Here we turn to 6 films that contain oxygen, whose density of states near the Fermi level and work function were calculated with BLYP. All calculations were made in SIESTA, and the table below sets out the results. Before these calculations were made, the structures were relaxed with r2SCAN, a different method.

```
crystal        crystal structure   film  DOS within 0.2 eV of the Fermi level (states/eV per atom)  work function (eV)
TiNbO4(100)                I-4m2  5.9 Å                                                      0.344                 3.2
Rh2WO6(001)             P4_2/mnm  9.0 Å                                                      0.482                 4.1
Sr2Cu3O5(100)               Cmmm  3.9 Å                                                      0.611                 3.8
Sr2AlO4(100)              I4/mmm  9.4 Å                                                      0.932                 4.4
Nb4O5(001)              P4_2/nmc  7.2 Å                                                      0.279                 3.5
MoGeO2(11-20)               R-3m  8.4 Å                                                      0.307                 3.4
```

Of all the crystals in the table, Sr2AlO4(100) has the highest density of states near the Fermi level, 0.932 states/eV per atom, and Nb4O5(001) the lowest, 0.279 states/eV per atom. A larger work function mostly goes together with a higher density of states near the Fermi level in this table, although some crystals depart from this. Compare Nb4O5(001) with TiNbO4(100). The work function is 3.5 eV for Nb4O5(001) and 3.2 eV for TiNbO4(100), so that of Nb4O5(001) is larger. Even so, the density of states near the Fermi level of Nb4O5(001), 0.279 states/eV per atom, is lower than that of TiNbO4(100), 0.344 states/eV per atom.